For 8 point defects in crystals that contain germanium, the table gives the distance to the site's neighbours and substitution energy that SevenNet-0 calculations in SevenNet 0.13.0 yield.

```
crystal     crystal structure                      defect  mean distance to neighbours (Å)  substitution energy (eV)
Si2GeO6                    C2  Ga-doped, cell of 36 atoms                           1.8354                       4.9
Si4Ge3C                 P-43m  Mg-doped, cell of 32 atoms                           2.1229                       0.1
SiGe2                    C2/m   B-doped, cell of 24 atoms                           2.1574                       1.1
Si5Ge3                   P3m1  Ga-doped, cell of 32 atoms                           2.4283                       0.2
Si2Ge                      Cm  Ga-doped, cell of 24 atoms                           2.4326                       0.1
BaPdSiGe2                I4mm  As-doped, cell of 25 atoms                           2.6577                      −0.2
GeSn              zinc blende  In-doped, cell of 32 atoms                           2.6800                       0.0
Sr2Ca2SiGe             Pmn2_1  La-doped, cell of 24 atoms                           3.0847                      −0.1
```

When we move to crystals whose substitution energy is higher, the distance to the site's neighbours mostly becomes smaller. Compare Ga-doped Si5Ge3 with Mg-doped Si4Ge3C: the substitution energy is 0.2 eV for Ga-doped Si5Ge3 and 0.1 eV for Mg-doped Si4Ge3C, while the distance to the site's neighbours is 2.4283 Å and 2.1229 Å. So the crystal with the higher substitution energy here has the larger distance to the site's neighbours. Of all entries, Ga-doped Si2GeO6 has the highest substitution energy, at 4.9 eV, and As-doped BaPdSiGe2 the lowest substitution energy, at −0.2 eV. The defect energies refer to neutral defects, with atoms exchanged with the pure elements.